For 10 crystals that contain silicon, the Fermi velocity and density of states near the Fermi level were computed with PW91. The program used was FLEUR MaX-R8.1. The table summarises the results. The crystal structures used here had previously been relaxed with PBE. We should point out that the mean atomic mass is simply obtained from the formula and was not calculated.

\begin{tabular}{lrrrr}
\hline
crystal & structure & mean atomic mass (u) & mean Fermi velocity (×10⁵ m/s) & DOS within 0.2 eV of the Fermi level (states/eV per atom) \\
\hline
SiPb & I-4m2 & 117.6 & 11.587 & 0.491 \\
HfWSi2 & P-6m2 & 104.6 & 4.259 & 0.463 \\
WSi2 & P6/mmm & 80.0 & 7.858 & 0.432 \\
SiSn & P-3m1 & 73.4 & 4.289 & 0.301 \\
RuSi & NiAs type & 64.6 & 2.284 & 0.531 \\
Si2Sn & P6/mmm & 58.3 & 10.825 & 0.563 \\
Si2Sn & antifluorite & 58.3 & 10.481 & 0.614 \\
TaSiC2 & P-4m2 & 58.3 & 4.002 & 0.532 \\
TiNbSi2 & Immm & 49.2 & 5.363 & 0.483 \\
CaAlSi & P-6m2 & 31.7 & 6.428 & 0.352 \\
\hline
\end{tabular}

Among these crystals, the Fermi velocity is highest for SiPb and lowest for RuSi, with values of 11.587 ×10⁵ m/s and 2.284 ×10⁵ m/s respectively. The density of states near the Fermi level does not follow the Fermi velocity in any clear way here. For HfWSi2 the Fermi velocity is 4.259 ×10⁵ m/s and for SiSn it is 4.289 ×10⁵ m/s, almost the same value. The density of states near the Fermi level, on the other hand, is 0.463 states/eV per atom for HfWSi2 and 0.301 states/eV per atom for SiSn.